For 9 crystals that contain zinc, the table lists elastic constant C33, shear modulus and volume per atom. These are calculated values, obtained with PET-OMAD-S+D3(BJ) in UPET.

| crystal | structure | C33 (GPa) | shear modulus (GPa) | volume per atom (Å³) |
|---|---|---|---|---|
| Zn4SeS3 | P3m1 | 142.40 | 31.44 | 19.40 |
| Zn2SiGeP4 | I-4 | 134.08 | 50.59 | 18.67 |
| Zn5TeS4 | R3m | 133.81 | 29.51 | 20.20 |
| ZnHgS2 | P3m1 | 131.36 | 21.06 | 21.41 |
| MgZn2SeS2 | P3m1 | 119.48 | 23.21 | 20.72 |
| Zn5Te2Se2S | R3m | 115.26 | 26.17 | 23.11 |
| Zn4CdTe2Se3 | R3m | 108.40 | 20.92 | 24.74 |
| Zn2NCl | P3m1 | 68.35 | 15.16 | 15.70 |
| Zn2PCl | P3m1 | 57.26 | 17.12 | 20.82 |

Of all the crystals here, Zn2SiGeP4 has the highest shear modulus (50.59 GPa) and Zn2NCl the lowest (15.16 GPa). The table suggests that the shear modulus tends to be higher in crystals whose elastic constant C33 is higher, at least as a rule. There are exceptions, such as ZnHgS2 compared with Zn5Te2Se2S. The elastic constant C33 is higher for ZnHgS2, at 131.36 GPa rather than 115.26 GPa, and yet the shear modulus is lower, at 21.06 GPa rather than 26.17 GPa. Zn2SiGeP4 and Zn5TeS4 have almost the same elastic constant C33 (134.08 GPa and 133.81 GPa), but their shear modulus differs clearly (50.59 GPa against 29.51 GPa).